Log entry, crystals that contain fluorine: band gaps

We ran HSE06@PBE calculations in GPAW on 9 crystals that contain fluorine and collected their band gaps in the table below. Before these calculations, all structures had been relaxed with r2SCAN. The mean atomic mass is not a calculated result. It follows directly from the formula.

```
crystal	mean atomic mass (u)	band gap (eV)
CsRbPdBr5F (Imm2)	83	1.6
Ba2NF (P-3m1)	77	2.6
Pb3IF5 (Cmc2_1)	94	3.9
Zn2SnF6 (P-62m)	40	4.1
Cs3CdPb2F9 (P-3m1)	73	5.0
Cs2SiCl3F3 (Fmm2)	51	6.1
ZnF2 (P6_222)	34	6.7
MgF2 (fluorite)	21	8.7
NaPF6 (Fm-3m)	21	9.8
```

Of all the entries, NaPF6 has the largest band gap, at 9.8 eV, and CsRbPdBr5F has the smallest, at 1.6 eV. The band gap and the mean atomic mass mostly move in opposite directions here, with a few crystals out of step. Take Pb3IF5 (band gap 3.9 eV, mean atomic mass 94 u) and CsRbPdBr5F (band gap 1.6 eV, mean atomic mass 83 u). The first has the larger band gap, but its mean atomic mass is higher, which goes against the trend.